The following table holds net spin moment per atom, density of states near the Fermi level and degree of spin polarisation near the Fermi level of 9 crystals that contain titanium, as computed with PBEsol in CP2K. We take structures that were relaxed beforehand with PBE, not with the method of these calculations. Mean atomic mass needs no calculation. The formula fixes it.

```json
[
  {"crystal": "TiTaO4", "structure": "Cmmm", "net moment per atom (μB)": 0.124, "DOS within 0.2 eV of the Fermi level (states/eV per atom)": 0.509, "mean atomic mass (u)": 48.8, "degree of spin polarisation (%)": 59.15},
  {"crystal": "La2TiMnO6", "structure": "P4/mmm", "net moment per atom (μB)": 0.313, "DOS within 0.2 eV of the Fermi level (states/eV per atom)": 0.301, "mean atomic mass (u)": 47.7, "degree of spin polarisation (%)": 22.07},
  {"crystal": "Sr2TiRuO6", "structure": "I4/m", "net moment per atom (μB)": 0.192, "DOS within 0.2 eV of the Fermi level (states/eV per atom)": 0.267, "mean atomic mass (u)": 42.0, "degree of spin polarisation (%)": 63.88},
  {"crystal": "TiNbO4", "structure": "I-4m2", "net moment per atom (μB)": 0.111, "DOS within 0.2 eV of the Fermi level (states/eV per atom)": 0.586, "mean atomic mass (u)": 34.1, "degree of spin polarisation (%)": 71.45},
  {"crystal": "HfTiCrN3", "structure": "P3m1", "net moment per atom (μB)": 0.350, "DOS within 0.2 eV of the Fermi level (states/eV per atom)": 0.398, "mean atomic mass (u)": 53.4, "degree of spin polarisation (%)": 8.23},
  {"crystal": "TiTa2CrN4", "structure": "P3m1", "net moment per atom (μB)": 0.241, "DOS within 0.2 eV of the Fermi level (states/eV per atom)": 0.532, "mean atomic mass (u)": 64.7, "degree of spin polarisation (%)": 1.77},
  {"crystal": "LaTiO3", "structure": "P3m1", "net moment per atom (μB)": 0.200, "DOS within 0.2 eV of the Fermi level (states/eV per atom)": 0.470, "mean atomic mass (u)": 47.0, "degree of spin polarisation (%)": 96.07},
  {"crystal": "TiMnN", "structure": "I-4m2", "net moment per atom (μB)": 0.867, "DOS within 0.2 eV of the Fermi level (states/eV per atom)": 0.541, "mean atomic mass (u)": 38.9, "degree of spin polarisation (%)": 5.52},
  {"crystal": "ZrTi2PbO6", "structure": "R32", "net moment per atom (μB)": 0.177, "DOS within 0.2 eV of the Fermi level (states/eV per atom)": 0.462, "mean atomic mass (u)": 49.0, "degree of spin polarisation (%)": 61.13}
]
```

TiMnN has the largest net spin moment per atom in the table, at 0.867 μB, and TiNbO4 the smallest, at 0.111 μB. We see a general tendency for a higher degree of spin polarisation near the Fermi level to go with a smaller net spin moment per atom. LaTiO3 and TiTaO4 do not fit the tendency. With the higher degree of spin polarisation near the Fermi level (96.07 % against 59.15 %), LaTiO3 still has the larger net spin moment per atom (0.200 μB against 0.124 μB). Among these crystals, 6 contain oxygen. Their net spin moment per atom averages 0.186 μB, while the rest average 0.486 μB.